# Computed surface energy and band gap for a set of films that contain phosphorus

We calculated the surface energy and band gap of 8 films that contain phosphorus with r2SCAN as implemented in VASP 6.6.1, and the values are collected in the table.

```
crystal         crystal structure    film  surface energy (J/m²)  band gap (eV)
Cd2PI(11-20)                 P3m1   4.3 Å                  0.222           2.54
Cd2PCl(11-20)                P3m1   4.3 Å                  0.209           2.21
In4AsP3(010)                   Cm   8.4 Å                  0.592           1.73
AlIn2As2P(010)               Imm2  12.5 Å                  0.607           1.43
Al2SbP(11-20)                P3m1  10.2 Å                  0.557           1.27
NaSnP(11-20)               P6_3mc   7.9 Å                  0.624           1.20
Ca4P2O(100)                I4/mmm   6.8 Å                  1.112           0.00
TaNbAsP(010)                   Pc   4.8 Å                  1.761           0.00
```

On the whole, the surface energy and the band gap moved in opposite directions: crystals whose surface energy was higher mostly had a smaller band gap. The trend was broken by Cd2PI(11-20) and Cd2PCl(11-20): although the surface energy was higher for Cd2PI(11-20) (0.222 J/m²) than for Cd2PCl(11-20) (0.209 J/m²), the band gap of Cd2PI(11-20) was larger, at 2.54 eV against 2.21 eV.